### Summary of effective electron mass and band gap for crystals of space group R-3m

The following table contains calculated values of the effective electron mass and band gap for 9 crystals of space group R-3m. The calculations were performed in VASP with LDA+U. The crystal structures used here had previously been relaxed with r2SCAN.

| crystal | electron mass (mₑ) | band gap (eV) |
|---|---|---|
| HfSiO4 | 0.83 | 1.6 |
| HfSnO4 | 0.36 | 2.3 |
| MgZnO2 | 0.29 | 2.8 |
| LiTaN2 | 0.66 | 1.2 |
| HfTiO4 | 1.13 | 2.2 |
| ZrHfO4 | 0.83 | 3.3 |
| NaTaN2 | 0.34 | 0.8 |
| CaZnO2 | 0.33 | 2.6 |
| TaAgN2 | 0.33 | 0.7 |

From these data, no systematic connection between band gap and effective electron mass can be identified. The band gap ranges from 0.7 eV for TaAgN2 to 3.3 eV for ZrHfO4. For the 6 crystals in the table that contain oxygen, the mean band gap amounts to 2.5 eV. The remaining crystals average 0.9 eV.